## Calculated values of minimum direct gap, effective electron mass and effective hole mass, crystals of space group Cm

Below are the minimum direct gap, effective electron mass and effective hole mass of 10 crystals of space group Cm. All values come from r2SCAN calculations run in the unnamed code. Before the present calculations, each structure was relaxed with PBE.

```json
[
  {"crystal": "Al5Sb2As2P", "minimum direct gap (eV)": 1.4, "electron mass (mₑ)": 0.4, "hole mass (mₑ)": 0.346},
  {"crystal": "Cd5Se2S3", "minimum direct gap (eV)": 1.2, "electron mass (mₑ)": 0.1, "hole mass (mₑ)": 0.307},
  {"crystal": "MgSnBi2O6", "minimum direct gap (eV)": 3.6, "electron mass (mₑ)": 0.6, "hole mass (mₑ)": 1.596},
  {"crystal": "MgZn4CdO6", "minimum direct gap (eV)": 1.2, "electron mass (mₑ)": 0.2, "hole mass (mₑ)": 0.674},
  {"crystal": "Al3Ga2BN6", "minimum direct gap (eV)": 3.7, "electron mass (mₑ)": 0.3, "hole mass (mₑ)": 0.700},
  {"crystal": "AlGa2In3P6", "minimum direct gap (eV)": 1.2, "electron mass (mₑ)": 0.1, "hole mass (mₑ)": 0.264},
  {"crystal": "GaAlSb2", "minimum direct gap (eV)": 0.6, "electron mass (mₑ)": 0.1, "hole mass (mₑ)": 0.135},
  {"crystal": "MgZn3O4", "minimum direct gap (eV)": 1.7, "electron mass (mₑ)": 0.2, "hole mass (mₑ)": 0.810},
  {"crystal": "ZnCdGe2O4", "minimum direct gap (eV)": 1.7, "electron mass (mₑ)": 1.1, "hole mass (mₑ)": 0.961},
  {"crystal": "ZrHfGe2O8", "minimum direct gap (eV)": 4.3, "electron mass (mₑ)": 0.6, "hole mass (mₑ)": 3.405}
]
```

As a rule, the effective hole mass rises as the minimum direct gap rises, although individual crystals deviate. Al3Ga2BN6 is an exception to this: its minimum direct gap is larger than that of ZnCdGe2O4 (3.7 eV against 1.7 eV), yet its effective hole mass is smaller (0.700 mₑ against 0.961 mₑ). The largest and smallest values of minimum direct gap are found for ZrHfGe2O8 (4.3 eV) and GaAlSb2 (0.6 eV) respectively.